# Formation energy and minimum direct gap across crystals that contain scandium

Using r2SCAN as implemented in VASP 6.6.1, we obtain the formation energy and minimum direct gap of 16 crystals that contain scandium, shown in the table. Only the mean atomic mass derives from the formula itself, not from the calculations.

```
crystal             formation energy (eV/atom)  minimum direct gap (eV)  mean atomic mass (u)
ScSiO (R-3m)                            -2.257                     1.08                 29.68
Sc2SnTe (I-42d)                         -0.530                     0.60                 84.06
LuY2ScO6 (I-42m)                        -3.208                     2.28                 49.37
YSc3Al2O9 (P3m1)                        -3.372                     3.49                 28.12
Sc3BN4 (P2_1/m)                         -1.604                     0.90                 25.21
Sc4InN5 (Immm)                          -1.739                     1.22                 36.47
YScAl2O6 (P-3m1)                        -3.576                     4.98                 28.38
Y2Sc5AlN8 (C222)                        -1.931                     0.58                 33.85
Sc3Al3WO12 (R3)                         -3.264                     3.89                 31.14
Sc3GaIn4N8 (P3m1)                       -0.837                     1.16                 48.50
Ca2ScTaO6 (P4/mmm)                      -3.358                     2.39                 40.21
LuYSc2O6 (R32)                          -3.764                     4.20                 44.98
Y3ScIn2N6 (Pmmm)                        -1.317                     0.80                 52.11
Sc2AlInN4 (P4mm)                        -1.335                     0.82                 35.97
ScAlO3 (Cm)                             -3.478                     3.52                 23.99
LuScAlInO6 (R3)                         -3.164                     4.31                 45.77
```

With 4.98 eV, YScAl2O6 tops the table in minimum direct gap, and Y2Sc5AlN8 comes last with 0.58 eV. The data show a broad trend in which the formation energy is lower where the minimum direct gap is larger. The tendency does not hold for Sc3GaIn4N8 and Y2Sc5AlN8. With a minimum direct gap of 1.16 eV, Sc3GaIn4N8 exceeds Y2Sc5AlN8 (0.58 eV) in this respect, but its formation energy of -0.837 eV/atom is higher than that of Y2Sc5AlN8, which is -1.931 eV/atom. Averaged over the 9 crystals that contain oxygen, the minimum direct gap is 3.35 eV, compared with 0.87 eV for the rest.